**Table of crystals of space group C2/m that contain oxygen: formation energy, Debye temperature, longitudinal speed of sound and bulk modulus**

With SevenNet-0 in SevenNet 0.13.0, the formation energy, Debye temperature, longitudinal speed of sound and bulk modulus were calculated for 10 crystals of space group C2/m that contain oxygen. The results are listed in the table.

| crystal | formation energy (eV/atom) | elastic Debye temperature (K) | longitudinal speed of sound (km/s) | bulk modulus (GPa) |
|---|---|---|---|---|
| LaScCu2O4 | -2.331 | 313 | 5.3 | 105.00 |
| Sr2ZrPbO6 | -2.505 | 408 | 5.6 | 124.30 |
| InSbOF5 | -2.122 | 191 | 2.8 | 23.09 |
| Mg2Sb2O7 | -1.852 | 382 | 5.4 | 82.65 |
| Cs2AgAuO2 | -0.846 | 102 | 2.1 | 15.69 |
| Mg2Zn2SiSnO8 | -2.070 | 507 | 6.8 | 148.72 |
| Bi4AsIO4 | -0.870 | 203 | 2.9 | 40.82 |
| Al4GeO8 | -2.736 | 730 | 8.5 | 164.52 |
| ScTaO4 | -3.233 | 409 | 6.2 | 153.07 |
| Ge2OF5 | -2.138 | 336 | 4.7 | 64.15 |

Crystals with a higher bulk modulus mostly have a lower formation energy. This is a tendency, not a strict rule. Against this tendency, the formation energy of Mg2Sb2O7 (-1.852 eV/atom) is higher than that of InSbOF5 (-2.122 eV/atom), although Mg2Sb2O7 has a higher bulk modulus (82.65 GPa against 23.09 GPa).

The same kind of deviation is also seen when Mg2Zn2SiSnO8 is compared with LaScCu2O4. A higher bulk modulus is computed for Mg2Zn2SiSnO8 (148.72 GPa against 105.00 GPa). Even so, a higher formation energy is computed for Mg2Zn2SiSnO8 (-2.070 eV/atom) than for LaScCu2O4 (-2.331 eV/atom). The formation energy ranges from -3.233 eV/atom for ScTaO4 to -0.846 eV/atom for Cs2AgAuO2.